**Computed Fermi velocity and density of states near the Fermi level, crystals of two elements**

Entries: 12 crystals of two elements. Columns: Fermi velocity and density of states near the Fermi level, as calculated with SCAN in GPAW 26.7.0. These calculations use structures previously relaxed with PBE+D3(BJ). Unlike the other columns, the mean atomic mass needs no calculation: the formula fixes it.

```
crystal  structure  mean atomic mass (u)  mean Fermi velocity (×10⁵ m/s)  DOS within 0.2 eV of the Fermi level (states/eV per atom)
TaS2           R3m                 81.69                             2.8                                                      0.711
PtTe2    CdI2 type                150.09                             6.0                                                      0.395
SnTe2    CdI2 type                124.64                            10.2                                                      0.503
TaS2     CdI2 type                 81.69                             5.7                                                      0.456
WGe2        I4/mmm                109.70                             4.8                                                      0.175
NbTe2    CdI2 type                116.04                             4.9                                                      0.608
TiTe2    CdI2 type                101.02                             4.9                                                      0.412
WAs2        I4/mmm                111.23                             5.8                                                      0.535
NbS2           R3m                 52.34                             2.5                                                      0.841
CoI2        P4/mmm                104.24                             3.5                                                      0.649
TiSe2    CdI2 type                 68.60                             4.0                                                      0.240
HfTe2    CdI2 type                144.56                             4.9                                                      0.252
```

Of all entries, SnTe2 has the highest Fermi velocity at 10.2 ×10⁵ m/s, while NbS2 has the lowest at 2.5 ×10⁵ m/s. The mean atomic mass and the Fermi velocity tend to rise together, with some exceptions. The comparison between WGe2 and TaS2 (CdI2 type) breaks the pattern. The mean atomic mass is 109.70 u for WGe2 and 81.69 u for TaS2 (CdI2 type), but the Fermi velocity of WGe2, 4.8 ×10⁵ m/s, is lower than the 5.7 ×10⁵ m/s found for TaS2 (CdI2 type). WAs2 and HfTe2 give one more exception. Although the mean atomic mass of HfTe2 is higher (144.56 u compared with 111.23 u), the Fermi velocity of HfTe2 is lower: 4.9 ×10⁵ m/s compared with 5.8 ×10⁵ m/s for WAs2. Of the entries, 5 contain tellurium. Their Fermi velocity averages 6.2 ×10⁵ m/s, that of the others 4.2 ×10⁵ m/s.